Here 6 crystals of space group Pn-3m are set side by side by their density of states near the Fermi level, mean nearest-neighbour distance and band gap. Every value was computed with r2SCAN using GPAW.

| crystal | DOS within 0.2 eV of the Fermi level (states/eV per atom) | mean nearest-neighbour distance (Å) | band gap (eV) |
|---|---|---|---|
| Cu2O3 | 0.845 | 2.016 | 0.000 |
| In2O | 0.441 | 2.174 | 0.000 |
| Ag2O3 | 0.733 | 2.177 | 0.000 |
| Zn3P2 | 0.086 | 2.442 | 0.000 |
| Zn3As2 | 0.121 | 2.534 | 0.000 |
| In2S | 0.989 | 2.777 | 0.000 |

Comparing the mean nearest-neighbour distance with the density of states near the Fermi level reveals no obvious pattern among these crystals. Cu2O3 has the smallest mean nearest-neighbour distance in the table (2.016 Å), and In2S the largest (2.777 Å).